## Formation energy, mean nearest-neighbour distance and minimum optical phonon frequency of crystals that contain indium

For 7 crystals that contain indium I computed the formation energy, mean nearest-neighbour distance and minimum optical phonon frequency with MACE-MPA-0 in MACE, and the results are collected in the table below. The mean atomic mass column comes straight from the chemical formula rather than from the calculations.

```
crystal             formation energy (eV/atom)  mean nearest-neighbour distance (Å)  min. optical phonon at Γ (cm⁻¹)  mean atomic mass (u)
Al3InAu2 (Fmm2)                         -0.155                                2.731                             19.8                  98.3
In3Cu3Sb2 (Pmm2)                         0.088                                2.681                             30.4                  97.3
ScInCdO4 (Imma)                         -2.274                                2.167                             89.0                  48.0
Ga3In3B2N8 (P3m1)                       -0.057                                1.849                           -134.4                  43.0
Na2ScInO4 (P-3m1)                       -2.135                                2.149                            -96.8                  33.7
Ca2LiInO4 (P4/mmm)                      -2.120                                2.153                           -187.2                  33.2
ScInB4N6 (P3m1)                         -0.480                                1.638                             40.6                  23.9
```

Crystals with a higher mean atomic mass tend to have a larger mean nearest-neighbour distance as well, though the trend is not strict. This does not hold for Ga3In3B2N8 and Ca2LiInO4: the mean atomic mass of Ga3In3B2N8 is higher (43.0 u compared with 33.2 u), but its mean nearest-neighbour distance is smaller, 1.849 Å against 2.153 Å. As for the phonon table, the negative frequencies are imaginary ones written with a minus sign. Their presence means this form of the structure is not stable.